## Calculated values of bulk modulus, shear modulus and volume per atom for crystals that contain magnesium

For 9 crystals that contain magnesium, we calculated the bulk modulus, shear modulus and volume per atom with PET-OMat-S+D3(BJ), using UPET 0.3.1. The results are given below.

```
crystal       structure  bulk modulus (GPa)  shear modulus (GPa)  volume per atom (Å³)
Mg2PbI3Br3           Pm               17.03                    8                 32.62
MgPbBr2Cl2           Cm               18.37                   10                 28.52
MgSn2I3Br3        P-31m               29.55                   11                 34.46
Mg2Cd2HgTe5          C2               37.88                   11                 34.05
Mg4Te2SeS         P-42m               45.57                   13                 28.17
Mg4TeSe2S            Pm               47.23                   15                 26.43
Mg2SeS            P-4m2               53.58                   16                 23.99
Mg3HgSeS3          P3m1               55.10                   16                 24.03
MgZn2HgSe2S2         P1               59.70                   21                 23.26
```

The shear modulus spans from 8 GPa for Mg2PbI3Br3 to 21 GPa for MgZn2HgSe2S2. Where the shear modulus is higher, the bulk modulus is usually higher too. The mean shear modulus is 16 GPa among the 5 crystals that contain sulfur and 10 GPa among the rest.